## Calculated static permittivity, electronic permittivity, bulk modulus and effective hole mass for crystals that contain arsenic

Each of the 7 crystals that contain arsenic in the table was calculated with PBEsol in the unnamed plane-wave code, and the table gives the resulting static permittivity, electronic permittivity, bulk modulus and effective hole mass.

```
crystal	structure	static relative permittivity	electronic relative permittivity	bulk modulus (GPa)	hole mass (mₑ)
B6AsN5	P31m	8.07	5.875	305	0.663
Al6AsP5	P3m1	10.68	8.495	84	0.382
Al4As3P	Pm	11.33	9.227	76	0.312
Al3As2P	Imm2	11.20	9.097	77	0.271
Al5GaAs3P3	Cm	11.46	9.326	79	0.271
AlB5As2P4	Cm	10.53	10.226	138	0.251
Al2InAsP2	Cm	12.01	9.597	75	0.249
```

The highest bulk modulus in the table belongs to B6AsN5 (305 GPa), the lowest to Al2InAsP2 (75 GPa). On the whole, bulk modulus and static permittivity move in opposite directions here: where the bulk modulus is higher, the static permittivity is mostly lower. The tendency does not hold for Al5GaAs3P3 and Al4As3P. Although the bulk modulus of Al5GaAs3P3 is higher (79 GPa compared with 76 GPa), its static permittivity of 11.46 is higher than the 11.33 of Al4As3P.